Calculated distance to the site's neighbours and change in volume per atom for 20 point defects in crystals that contain silicon. Method: r2SCAN. Code: unnamed code.

```
crystal      crystal structure                                              defect  mean distance to neighbours (Å)  change in volume (%)
CaSi2                     R-3m  6.25% Sb, −1.2% biaxial strain in the (0001) plane                           2.5823                 1.058
SiGeO4                    Cmmm                           B-doped, cell of 48 atoms                           1.9655                 0.781
SiGe4Sn3                 P-43m                           B-doped, cell of 32 atoms                           2.1559                −4.415
Ni3PdSi2Ge2                 Pm                                            12.5% Bi                           2.7276                 3.057
SiC                     P6_3mc                                            16.7% Ge                           2.3951                11.191
HfTiSi2Ge2                F222                          Ta-doped, cell of 36 atoms                           2.8006                 0.000
SrSiO3                    C2/c                          Ga-doped, cell of 30 atoms                           1.8297                 1.902
Si3Ge5Pb2                I-4m2                                               10% P                           2.5282                −0.379
Si2GeSn2                  Imm2                                            12.5% As                           2.5359                 1.247
Mg2SiO4                  P-3m1                                              25% In                           2.0267                 4.030
Zn2Si2As3P                  C2                          Ga-doped, cell of 48 atoms                           2.4073                 0.367
PtSi                      Pnma                          Ag-doped, cell of 32 atoms                           2.7110                 0.714
MoSi3C4                   P3m1                          Sb-doped, cell of 32 atoms                           2.0646                 2.611
Ta2Si                   I4/mcm                          Mn-doped, cell of 24 atoms                           2.5684                 0.015
W3Si5Ge                   Fmm2                          Al-doped, cell of 27 atoms                           2.6551                 0.552
Pd2Si                    P-62m                          Co-doped, cell of 27 atoms                           2.2822                −1.246
WMo2Si6                   C222                          Ga-doped, cell of 36 atoms                           2.6387                 0.520
Si14GeC                  P-42m                           P-doped, cell of 32 atoms                           1.9848                −0.545
SrSi2                   P4_332                          Al-doped, cell of 24 atoms                           2.4582                 0.946
Si                        Ia-3                          Ge-doped, cell of 64 atoms                           2.4178                 0.196
```

Sorting by distance to the site's neighbours says little about change in volume per atom here. SiC with 16.7% Ge and Ge-doped Si have nearly the same distance to the site's neighbours (2.3951 Å and 2.4178 Å). Their changes in volume per atom differ clearly: 11.191 % and 0.196 %.